Using the unnamed code with r2SCAN, the mean nearest-neighbour distance and Debye temperature were calculated for 8 crystals of space group Cmmm. The table shows the results.

| crystal | mean nearest-neighbour distance (Å) | elastic Debye temperature (K) |
|---|---|---|
| VWSi4 | 2.566 | 681 |
| ThMoB4 | 2.057 | 673 |
| Hf2SiGeO8 | 1.867 | 628 |
| ThWB4 | 2.060 | 619 |
| CoIr2Sn3 | 2.663 | 332 |
| TaW | 2.774 | 259 |
| SnPb3Se4 | 3.054 | 215 |
| Cs2Rb3KBr6 | 3.572 | 153 |

In most cases, a crystal with a higher Debye temperature has a smaller mean nearest-neighbour distance. VWSi4 goes against this tendency. Its Debye temperature is higher than that of Hf2SiGeO8 (681 K against 628 K), yet its mean nearest-neighbour distance, 2.566 Å, is larger than the 1.867 Å of Hf2SiGeO8.